Calculations with PBEsol+DMFT, run in w2dynamics, gave the maximum lasting d-shell moment, maximum instantaneous d-shell moment, quasiparticle mass enhancement and Sommerfeld coefficient of 9 crystals that contain niobium, which are listed in the table. The geometries came from an earlier relaxation with r2SCAN. The DMFT results are for the paramagnetic state at 600 K.

| crystal | structure | max. lasting moment of a d shell (μB) | max. instantaneous moment of a d shell (μB) | mass enhancement | Sommerfeld coefficient γ (mJ/(K²·mol of atoms)) |
|---|---|---|---|---|---|
| NbO2 | I4_1/amd | 0.038 | 1.463 | 1.10 | 0.69 |
| ZrNbC2 | R-3m | 0.053 | 1.645 | 1.04 | 0.78 |
| HfNbSi | Ima2 | 0.078 | 1.739 | 1.06 | 1.55 |
| TaNbW2 | Pmmm | 0.088 | 1.707 | 1.03 | 1.75 |
| NbN | rock salt | 0.114 | 1.592 | 1.11 | 1.21 |
| NbMoAs4 | P2/c | 0.120 | 1.755 | 1.10 | 1.39 |
| ZrNb3N4 | I4/mmm | 0.121 | 1.601 | 1.11 | 1.27 |
| BaNbO3 | P6_3/mmc | 0.219 | 1.458 | 1.19 | 0.82 |
| NbVNi4 | Pmmn | 0.297 | 1.919 | 1.38 | 2.66 |

Across the table, the Sommerfeld coefficient was generally larger for crystals whose maximum instantaneous d-shell moment was larger. The tendency did not hold for ZrNbC2 and NbN. Although the maximum instantaneous d-shell moment of ZrNbC2 was larger (1.645 μB, compared with 1.592 μB), its Sommerfeld coefficient came out smaller (0.78 mJ/(K²·mol of atoms), compared with 1.21 mJ/(K²·mol of atoms)).